The table lists 15 crystals that contain hafnium. For each, it gives the net spin moment per atom and formation energy. The values were calculated with PBEsol in VASP.

| crystal | structure | net moment per atom (μB) | formation energy (eV/atom) |
|---|---|---|---|
| Hf5CrN6 | P4/mmm | 0.21 | −1.74 |
| HfTi2VO8 | Cmm2 | 0.08 | −3.05 |
| HfTiV2O8 | Cmm2 | 0.17 | −2.88 |
| Hf2TiNbO8 | Cmmm | 0.07 | −3.23 |
| Ba2HfVS6 | P-3m1 | 0.04 | −1.65 |
| Sr3ZrHfRuO9 | P3m1 | 0.13 | −2.93 |
| HfVSn2S8 | C2/m | 0.08 | −0.76 |
| Hf2TiNbO8 | P1 | 0.08 | −3.27 |
| Hf2VN3 | I4/mmm | 0.15 | −1.69 |
| Hf2TiNbO8 | Cm | 0.04 | −3.24 |
| Zr6HfVN8 | P2/m | 0.07 | −1.85 |
| Hf2VN3 | P2/m | 0.22 | −1.68 |
| HfMoO4 | P2_1/c | 0.33 | −2.70 |
| EuHfAgWO6 | F-43m | 0.68 | −2.45 |
| HfMoO4 | P4/mmm | 0.33 | −2.67 |

We looked for a link between net spin moment per atom and formation energy. The table showed none that was clear.